# Computed surface energy and mean nearest-neighbour distance for a set of films with (100) faces

The table lists the surface energy and mean nearest-neighbour distance of 7 films with (100) faces, calculated with PET-OMat-S in UPET.

| crystal | crystal structure | film | surface energy (J/m²) | mean nearest-neighbour distance (Å) |
|---|---|---|---|---|
| Ag3Sb(100) | Pmmn | 4.9 Å | 0.45 | 2.94 |
| TiNb(100) | Cmmm | 6.4 Å | 1.80 | 2.75 |
| TiVO4(100) | I-4m2 | 3.8 Å | 0.42 | 1.83 |
| ZrAl3(100) | I4/mmm | 6.0 Å | 1.60 | 2.81 |
| Pb6SeS5(100) | C2/m | 12.8 Å | 0.27 | 2.79 |
| CaPd2P2(100) | I4/mmm | 6.2 Å | 0.85 | 2.45 |
| Fe2Ni3(100) | C2/m | 7.2 Å | 2.32 | 2.43 |

The mean nearest-neighbour distance ranges from 1.83 Å for TiVO4(100) to 2.94 Å for Ag3Sb(100). Within this set, the surface energy and the mean nearest-neighbour distance vary largely independently of each other.